**Calculated Poisson's ratio, transverse speed of sound and maximum zone-centre phonon frequency without LO shift for crystals that contain fluorine**

Calculated Poisson's ratio, transverse speed of sound and maximum zone-centre phonon frequency without LO shift of 7 crystals that contain fluorine. Method SevenNet-l3i5+D3(BJ), program SevenNet.

```
crystal     structure  Poisson's ratio  transverse speed of sound (km/s)  max. phonon at Γ, no LO shift (cm⁻¹)
LiCd5O3F5         R3m            0.373                               1.9                                574.41
BaHgAsF        P4/nmm            0.331                               1.6                                234.77
Na2InH4O4F     P4/nmm            0.330                               2.1                               3384.12
Na3ZrF8          Cmcm            0.300                               2.2                                578.00
Na5Cl4F        I4/mmm            0.297                               2.4                                245.28
Li2SbOF5         P3_1            0.237                               2.9                                844.30
Li2TaOF5         P3_1            0.233                               2.7                                902.72
```

Poisson's ratio ranges from 0.233 for Li2TaOF5 to 0.373 for LiCd5O3F5. Mostly, a crystal with a higher Poisson's ratio has a lower transverse speed of sound. For LiCd5O3F5 the Poisson's ratio is higher than for BaHgAsF (0.373, 0.331), but the transverse speed of sound is higher (1.9 km/s, 1.6 km/s).